The table lists the net spin moments per atom of 9 crystals of space group R-3m that contain copper, calculated with LDA in FLEUR. The crystal structures were relaxed with PBEsol beforehand. Unlike the other columns, the mean atomic mass follows directly from the formula.

| crystal | mean atomic mass (u) | net moment per atom (μB) |
|---|---|---|
| Mg3Cu2O5 | 28.00 | 0.00 |
| AlCoCu2 | 53.25 | 0.37 |
| Ni3Cu | 59.91 | 0.35 |
| Co2NiCu | 60.03 | 0.90 |
| Co3Cu | 60.09 | 1.12 |
| NiCu | 61.12 | 0.00 |
| CoNiCu2 | 61.18 | 0.39 |
| CoNiCu4 | 61.97 | 0.22 |
| CoCu4Pt | 84.70 | 0.26 |

A near match in mean atomic mass (60.09 u for Co3Cu, 61.18 u for CoNiCu2) comes with a clear gap in net spin moment per atom (1.12 μB against 0.39 μB). Sorting the table by mean atomic mass leaves the net spin moment per atom without a clear pattern. The 6 crystals that contain cobalt have a mean net spin moment per atom of 0.54 μB. The others average 0.12 μB.